# Calculated minimum direct gap and electron affinity for films that contain silicon

The values in the table were obtained from r2SCAN calculations in GPAW and cover the minimum direct gap and electron affinity of 13 films that contain silicon. Before these calculations, the structures were relaxed with PBE.

| crystal | crystal structure | film | minimum direct gap (eV) | electron affinity (eV) |
|---|---|---|---|---|
| HfSiSe(100) | P4/nmm | 3.6 Å | 0.228 | 4.8 |
| CdSiAs2(11-20) | – | 8 Å, As at the surface | 0.689 | 4.6 |
| Cd2Si2BiAs3(11-20) | – | 8 Å, Bi at the surface | 0.567 | 4.2 |
| SiSe2(110) | I-42d | 12.1 Å | 2.283 | 4.2 |
| SiGeSn2(110) | C2/m | 18.3 Å, H-capped | 0.595 | 4.2 |
| SiO2(001) | P4_12_12 | 12.4 Å | 4.339 | 4.1 |
| SiGe(100) | Pnma | 16.3 Å, H-capped | 0.711 | 3.7 |
| CaAl2Si2(11-20) | P-3m1 | 8.3 Å | 1.058 | 3.5 |
| SiC(110) | zinc blende | 10.8 Å, H-capped | 2.308 | 3.1 |
| Si2Sn(11-20) | P-3m1 | 4.1 Å, H-capped | 2.225 | 3.0 |
| SiGe3(11-20) | P3m1 | 6.0 Å, H-capped | 2.519 | 3.0 |
| SiGeSn(010) | Cm | 4.2 Å, H-capped | 2.218 | 3.0 |
| LiAgSi4N6(110) | – | 9 Å, Ag at the surface | 3.132 | 2.5 |

The electron affinity and the minimum direct gap mostly ran in opposite directions: crystals with a larger electron affinity generally showed a smaller minimum direct gap. Comparing SiO2(001) with Si2Sn(11-20) went against the tendency: the electron affinity of SiO2(001) was larger (4.1 eV against 3.0 eV), yet its minimum direct gap was larger (4.339 eV against 2.225 eV). HfSiSe(100) gave the largest electron affinity of all the crystals listed (4.8 eV), and LiAgSi4N6(110) gave the smallest electron affinity (2.5 eV).